We calculated the elastic constant C33, volume per atom, elastic constant C11 and elastic constant C13 of 12 crystals that contain bromine with PET-OMAD-S, running the calculations in UPET. The table gathers the results.

| crystal | structure | C33 (GPa) | volume per atom (Å³) | C11 (GPa) | C13 (GPa) |
|---|---|---|---|---|---|
| Cs3Rb2I3Br2 | I4/mmm | 25.18 | 49.30 | 16.7 | 2.88 |
| HgPbAsBr | R3m | 14.29 | 35.14 | 30.9 | 3.99 |
| Ba5Br8Cl2 | P4/n | 23.40 | 34.05 | 45.3 | 18.05 |
| K2PtBr4 | P4/mmm | 18.60 | 33.10 | 27.1 | 6.15 |
| K2PdBr4 | P4/mmm | 20.03 | 33.07 | 26.1 | 6.16 |
| Ca6As2Br3Cl3 | P-4m2 | 92.34 | 27.49 | 91.8 | 12.39 |
| Ca5Br8Cl2 | P4/n | 49.02 | 26.52 | 61.8 | 18.38 |
| BaBrF | P4/nmm | 51.30 | 24.65 | 64.0 | 31.85 |
| LiAlPBr | R3m | 29.27 | 23.50 | 34.0 | 8.73 |
| Pt2BrN | P-4m2 | 237.48 | 16.23 | 167.8 | 117.85 |
| Ni2BrN | P-4m2 | 169.96 | 14.58 | 44.6 | 69.01 |
| MgZr2BrN3 | P4/mmm | 232.40 | 14.09 | 329.8 | 50.45 |

Of all the crystals listed, Cs3Rb2I3Br2 has the largest volume per atom and MgZr2BrN3 the smallest volume per atom, with 49.30 Å³ and 14.09 Å³. A crystal with a higher elastic constant C13 will, more often than not, have a smaller volume per atom.

Ba5Br8Cl2 and K2PdBr4 run against this tendency. Ba5Br8Cl2 has the higher elastic constant C13 of the two (18.05 GPa and 6.16 GPa), while its volume per atom is larger (34.05 Å³ and 33.07 Å³). The same kind of deviation appears for Ca5Br8Cl2 and LiAlPBr. Although Ca5Br8Cl2 has the higher elastic constant C13 of the two (18.38 GPa versus 8.73 GPa), its volume per atom is larger: 26.52 Å³ for Ca5Br8Cl2 and 23.50 Å³ for LiAlPBr.